### Calculated band gaps of crystals that contain barium

Calculations with B3PW91 in PySCF 2.15.1 give the band gaps listed below for 12 crystals that contain barium. Prior to the calculations, each crystal structure had been relaxed with PBEsol. The mean atomic mass is not a result of the calculations, but follows directly from the formula.

```json
[
  {"crystal": "BaCl2", "structure": "fluorite", "mean atomic mass (u)": 69, "band gap (eV)": 7.31},
  {"crystal": "CsBaI3", "structure": "cubic perovskite", "mean atomic mass (u)": 130, "band gap (eV)": 4.74},
  {"crystal": "K2BaS2", "structure": "P-3m1", "mean atomic mass (u)": 56, "band gap (eV)": 4.24},
  {"crystal": "BaO", "structure": "NiAs type", "mean atomic mass (u)": 77, "band gap (eV)": 3.95},
  {"crystal": "BaTiO3", "structure": "P4mm", "mean atomic mass (u)": 47, "band gap (eV)": 3.48},
  {"crystal": "Ba2SeS", "structure": "P4/mmm", "mean atomic mass (u)": 96, "band gap (eV)": 3.33},
  {"crystal": "BaSe", "structure": "rock salt", "mean atomic mass (u)": 108, "band gap (eV)": 3.23},
  {"crystal": "Ba2TeSe", "structure": "P4/mmm", "mean atomic mass (u)": 120, "band gap (eV)": 2.69},
  {"crystal": "Ba2SbI", "structure": "P3m1", "mean atomic mass (u)": 131, "band gap (eV)": 2.62},
  {"crystal": "BaTe", "structure": "rock salt", "mean atomic mass (u)": 132, "band gap (eV)": 2.44},
  {"crystal": "BaAgSb", "structure": "P6_3/mmc", "mean atomic mass (u)": 122, "band gap (eV)": 0.71},
  {"crystal": "BaAgBi", "structure": "P6_3/mmc", "mean atomic mass (u)": 151, "band gap (eV)": 0.00}
]
```

On the whole, a larger band gap goes together with a lower mean atomic mass in this table. The tendency does not hold for every pair. For CsBaI3, the band gap is larger than for Ba2SeS (4.74 eV and 3.33 eV), but the mean atomic mass is higher (130 u and 96 u). A further exception is BaCl2. Its band gap of 7.31 eV is larger than the 3.48 eV of BaTiO3, yet its mean atomic mass, 69 u, is higher than that of BaTiO3 (47 u).